## Overview of the calculated mean nearest-neighbour distance and density of crystals that contain nickel

For 9 crystals that contain nickel, the mean nearest-neighbour distance and density were calculated with vdW-DF3-opt2 using Quantum ESPRESSO 7.5, and the results are given in the table. It should be kept in mind that the mean atomic mass follows from the formula and is not a calculated result.

| crystal | structure | mean nearest-neighbour distance (Å) | mean atomic mass (u) | density (g/cm³) |
|---|---|---|---|---|
| NiPt | CsCl type | 2.5601 | 127 | 16.3 |
| InNiSb | half-Heusler | 2.7033 | 98 | 8.1 |
| Ti2NiPtGe2 | P-4m2 | 2.4732 | 82 | 8.5 |
| ZnNiSb | half-Heusler | 2.5555 | 82 | 7.9 |
| InNi2Cu | P4/mmm | 2.6091 | 74 | 9.5 |
| TaNi6Si4 | P-6m2 | 2.2898 | 59 | 8.2 |
| ZrNi6Si4 | P-6m2 | 2.3105 | 51 | 6.9 |
| TiNi6Si4 | P-6m2 | 2.2891 | 47 | 6.5 |
| AlNi | CsCl type | 2.4885 | 43 | 6.0 |

In most cases, the mean atomic mass is higher where the density is higher. An exception to this tendency is provided by InNi2Cu and InNiSb: InNi2Cu has the higher density of the two (9.5 g/cm³ against 8.1 g/cm³), yet its mean atomic mass (74 u) is lower than that of InNiSb (98 u). Despite heavier atoms, InNiSb is the less dense of the two. The reason is the volume per atom, which is 20.278 Å³ for InNiSb and only 12.956 Å³ for InNi2Cu. Nearly matching densities (8.1 g/cm³ and 8.2 g/cm³) are found for InNiSb and TaNi6Si4, yet their mean atomic masses of 98 u and 59 u are clearly distinct.